The table lists minimum direct gap, ionisation energy and electron affinity for 9 films with (11-20) faces. All values were calculated with r2SCAN+D4 in VASP. These calculations used structures already relaxed with r2SCAN.

| crystal | crystal structure | film | minimum direct gap (eV) | ionisation energy (eV) | electron affinity (eV) |
|---|---|---|---|---|---|
| SbAs(11-20) | R3m | 10.1 Å | 0.3 | 4.82 | 4.57 |
| SrZn2N2(11-20) | P-3m1 | 7.1 Å | 0.6 | 3.44 | 2.81 |
| Ga2AsN(11-20) | P3m1 | 7.1 Å | 0.9 | 5.18 | 4.30 |
| Cs2O(11-20) | R-3m | 4.1 Å | 1.0 | 1.95 | 0.90 |
| MgS2(11-20) | R-3m | 9.8 Å | 1.6 | 5.18 | 3.73 |
| MgCdS2(11-20) | R3m | 8.1 Å | 2.9 | 6.54 | 3.64 |
| SiC(11-20) | wurtzite | 9.2 Å, H-capped | 3.2 | 5.26 | 2.01 |
| MgTe(11-20) | wurtzite | 13.8 Å | 3.3 | 6.16 | 2.88 |
| BaMgC2O6(11-20) | R-3m | 10.1 Å | 4.5 | 6.88 | 2.43 |

Mostly, the ionisation energy is higher in crystals whose minimum direct gap is larger. Against the trend, Cs2O(11-20) has a larger minimum direct gap than SbAs(11-20), 1.0 eV against 0.3 eV, and an ionisation energy that is lower, 1.95 eV against 4.82 eV. Of all entries, BaMgC2O6(11-20) shows the largest minimum direct gap (4.5 eV) and SbAs(11-20) the smallest (0.3 eV).